## Films that contain lead and their work function, surface energy and band gap

This table collects calculated work function, surface energy and band gap for 10 films that contain lead, obtained with LDA as implemented in Quantum ESPRESSO 7.5.

| crystal | crystal structure | film | work function (eV) | surface energy (J/m²) | band gap (eV) |
|---|---|---|---|---|---|
| Pb2TeSe(11-20) | R-3m | 6.6 Å | 4.7 | 0.617 | 0.0 |
| Pb2SeS(010) | C2/m | 10.5 Å | 4.6 | 0.603 | 0.0 |
| RhPb(10-11) | P6/mmm | 10.9 Å | 4.5 | 1.237 | 0.0 |
| Ti3Pb(0001) | P6_3/mmc | 4.7 Å | 4.4 | 1.583 | 0.0 |
| GePb(11-20) | R-3m | 6.9 Å | 4.3 | 0.430 | 0.0 |
| SnPbSb2(11-20) | R3m | 8.3 Å | 4.1 | 0.414 | 0.0 |
| CoAuPb4(100) | I422 | 6.9 Å | 3.9 | 0.469 | 0.0 |
| CaZrAl2Pb2(100) | I4mm | 8.5 Å | 3.8 | 1.038 | 0.0 |
| Ca2Au2Pb(100) | P4/mbm | 3.9 Å | 3.5 | 1.006 | 0.0 |
| BaPb3(0001) | R-3m | 22.6 Å | 3.4 | 0.515 | 0.0 |

Sorting the entries by surface energy gives no recognizable pattern in the work function. Among these crystals, the highest surface energy belongs to Ti3Pb(0001), at 1.583 J/m², and the lowest to SnPbSb2(11-20), at 0.414 J/m².